Table of work function and density of states near the Fermi level for films with (100) faces

For 8 films with (100) faces, the table gives the work function and density of states near the Fermi level as calculated with PBE using SIESTA. Relaxation of the crystal structures was done first, with PBEsol.

```
crystal,crystal structure,film,work function (eV),DOS within 0.2 eV of the Fermi level (states/eV per atom)
Cu2AgSn(100),Pmn2_1,8.9 Å,4.43,0.29
Al5Ga(100),C2/m,12.0 Å,4.04,0.40
TaSiAs(100),P4/nmm,3.5 Å,4.75,0.49
Ti2Al7Cu9(100),–,"9 Å, Ti at the surface",3.28,0.52
WAs2(100),C2/m,11.9 Å,4.54,0.56
YNi2P2(100),I4/mmm,5.7 Å,3.79,0.58
Rh2IrSn(100),I4/mmm,4.0 Å,4.38,1.17
Ni5Pd(100),–,"8 Å, Ni at the surface",4.06,1.67
```

Of the crystals listed, Ni5Pd(100) has the highest density of states near the Fermi level, at 1.67 states/eV per atom, and Cu2AgSn(100) the lowest, at 0.29 states/eV per atom. Across these crystals, the density of states near the Fermi level gives no clear guide to the work function.